Below are the effective electron mass and volume per atom of 8 crystals that contain carbon. The values come from r2SCAN calculations done in the unnamed plane-wave code, not from measurement.

| crystal | electron mass (mₑ) | volume per atom (Å³) |
|---|---|---|
| Sr6SeCN2 (P4/mmm) | 0.1 | 25.2 |
| Ca3MgC8 (Immm) | 0.5 | 16.1 |
| K4TiCO6 (C2) | 0.6 | 16.5 |
| Si4PbC5 (I-4m2) | 0.3 | 11.7 |
| SnAs2H5CI3 (Amm2) | 0.5 | 28.0 |
| Cd2AgCCl (Imma) | 0.2 | 18.5 |
| Si4PbC5 (R3m) | 0.4 | 11.7 |
| Ag3TeC3S2N3 (Cm) | 0.5 | 24.7 |

Sorting by the volume per atom does not put the effective electron mass in any recognisable order here.